We calculated the minimum direct gap and density of 12 crystals of space group Cm that contain phosphorus with PBE in VASP. The table gives the values.

```
crystal      minimum direct gap (eV)  density (g/cm³)
Ga3As2P                          0.6              4.8
Al8GaInP10                       1.5              2.8
Ga5AsP4                          1.2              4.2
Al5In2As6P                       1.0              4.1
Al3InSb2P2                       0.9              3.9
Ga2B2PN3                         1.0              4.7
Al5GaAs4P2                       1.7              3.5
Al4SbAs2P                        1.0              3.5
Ga3In2As2P3                      0.5              4.7
B6PN5                            2.1              3.3
AlGa3P4                          1.4              3.6
Al6Sb2As3P                       1.0              3.6
```

In this set, the density was highest for Ga3As2P, with 4.8 g/cm³, and lowest for Al8GaInP10, with 2.8 g/cm³. Crystals with a higher density mostly had a smaller minimum direct gap. Against this tendency, Ga5AsP4 had a higher density than Al4SbAs2P (4.2 g/cm³ against 3.5 g/cm³) but a minimum direct gap that was larger (1.2 eV against 1.0 eV). A further deviation appeared when Ga2B2PN3 was compared with Al3InSb2P2. The minimum direct gap of Ga2B2PN3 came out larger (1.0 eV against 0.9 eV), although Ga2B2PN3 had the higher density (4.7 g/cm³ against 3.9 g/cm³). Averaged over the 7 crystals that contain aluminium, the density was 3.6 g/cm³. For the other crystals, the mean was 4.3 g/cm³.